**Crystals of the CsCl type: lattice parameters a**

Calculated lattice parameters a are given for 7 crystals of the CsCl type. The calculations used BLYP and were run in the unnamed plane-wave code. The mean atomic mass is not a calculated quantity. It follows directly from the chemical formula.

| crystal | mean atomic mass (u) | a (Å) |
|---|---|---|
| AlNi | 42.84 | 2.9212 |
| ScAl | 35.97 | 3.4126 |
| TiPd | 77.14 | 3.2212 |
| NaCl | 29.22 | 3.5546 |
| RbBr | 82.69 | 4.2920 |
| LiPb | 107.07 | 3.6459 |
| HfPd | 142.46 | 3.3752 |

Within this set, the mean atomic mass does not follow the lattice parameter a in any evident way. A similar lattice parameter a does not imply a similar mean atomic mass: ScAl and HfPd have lattice parameters a of 3.4126 Å and 3.3752 Å, but mean atomic masses of 35.97 u and 142.46 u. The largest lattice parameter a in the table belongs to RbBr (4.2920 Å), the smallest to AlNi (2.9212 Å).